**Exercise: elastic constant C13 and Fermi velocity for a set of crystals that contain indium**

The elastic constant C13 and Fermi velocity of 9 crystals that contain indium appear in the table that follows. They come from calculations with PBE, carried out in VASP 6.6.1.

```
crystal   structure  C13 (GPa)  mean Fermi velocity (×10⁵ m/s)
InAg3         P-6m2         57                          11.284
YInAg          I4mm         55                           4.094
InFe2Co      P4/mmm        110                           2.302
InCuAgPd       P3m1         85                           8.336
InCu         P4/mmm         66                          11.164
InBSbAs         R3m         30                           8.631
NaInSe       P4/mmm         −2                           6.319
NaInS        P4/mmm         −1                           6.023
In3Ni        P4/mmm         31                           7.306
```

The highest elastic constant C13 in the table belongs to InFe2Co, at 110 GPa, and the lowest to NaInSe, at −2 GPa. The elastic constant C13 does not follow the Fermi velocity in any obvious way here.